# Calculated mean nearest-neighbour distance, density of states near the Fermi level and work function for films with (11-20) faces

PBE calculations in the unnamed code gave the mean nearest-neighbour distance, density of states near the Fermi level and work function listed here for 7 films with (11-20) faces.

| crystal | crystal structure | film | mean nearest-neighbour distance (Å) | DOS within 0.2 eV of the Fermi level (states/eV per atom) | work function (eV) |
|---|---|---|---|---|---|
| Nb4PC2S(11-20) | P-6m2 | 8.3 Å | 2.25 | 0.62 | 4.12 |
| Co3Ag2Rh(11-20) | – | 8 Å, Rh at the surface | 2.50 | 1.26 | 4.47 |
| Ge2PbC(11-20) | P-6m2 | 5.9 Å | 2.14 | 0.38 | 4.05 |
| TaN(11-20) | – | 10 Å, Ta at the surface | 2.17 | 0.44 | 4.43 |
| TiTaC2(11-20) | R-3m | 4.7 Å | 2.14 | 0.52 | 3.98 |
| AlGaPN(11-20) | R3m | 5.2 Å | 1.93 | 0.36 | 4.51 |
| Nb2WCN2(11-20) | P3m1 | 8.8 Å | 2.14 | 0.52 | 4.23 |

The density of states near the Fermi level ranged from 0.36 states/eV per atom for AlGaPN(11-20) to 1.26 states/eV per atom for Co3Ag2Rh(11-20). On the whole, a larger mean nearest-neighbour distance went with a higher density of states near the Fermi level in this table. The comparison of TaN(11-20) with TiTaC2(11-20) ran the other way. With 2.17 Å against 2.14 Å, TaN(11-20) had the larger mean nearest-neighbour distance, yet its density of states near the Fermi level of 0.44 states/eV per atom was lower than the 0.52 states/eV per atom of TiTaC2(11-20).